Bulk modulus and shear modulus of crystals that contain oxygen

Table of bulk modulus and shear modulus, calculated with PET-MAD-S 1.6 in UPET 0.3.1, covering 13 crystals that contain oxygen. The mean atomic mass is not a calculated result but follows from the formula.

| crystal | structure | bulk modulus (GPa) | shear modulus (GPa) | mean atomic mass (u) |
|---|---|---|---|---|
| WO2 | rutile | 275.7 | 151.46 | 71.9 |
| HfWO4 | P4/mmm | 274.4 | 145.34 | 71.1 |
| GeSnO4 | Cmmm | 221.6 | 118.94 | 42.6 |
| GeSnO4 | I4_1/a | 199.8 | 58.94 | 42.6 |
| W2S3O3 | Fmmm | 157.6 | 60.16 | 64.0 |
| Zn3O4 | Fd-3m | 153.1 | 27.03 | 37.2 |
| Ba2HfPbO6 | P4/mmm | 139.5 | 88.54 | 75.6 |
| MgZnO2 | P3m1 | 131.8 | 45.06 | 30.4 |
| Mg3ZnO4 | P-43m | 129.0 | 48.41 | 25.3 |
| SnSiO4 | F-43m | 121.9 | 23.86 | 35.1 |
| Li2TaNbO6 | R3 | 117.1 | 74.94 | 38.4 |
| MgO | Pm-3n | 99.4 | 33.92 | 20.2 |
| TiO2 | Fd-3m | 89.3 | 15.06 | 26.6 |

The highest shear modulus in the table is that of WO2 (151.46 GPa), the lowest that of TiO2 (15.06 GPa). On the whole, crystals with a higher shear modulus also have a higher mean atomic mass, though not without exception. The trend fails for Mg3ZnO4 and Zn3O4. Although the shear modulus of Mg3ZnO4 is higher (48.41 GPa, against 27.03 GPa), its mean atomic mass is lower, at 25.3 u against 37.2 u. HfWO4 and Ba2HfPbO6 also go against the trend. HfWO4 has the higher shear modulus (145.34 GPa against 88.54 GPa), yet its mean atomic mass is lower (71.1 u against 75.6 u).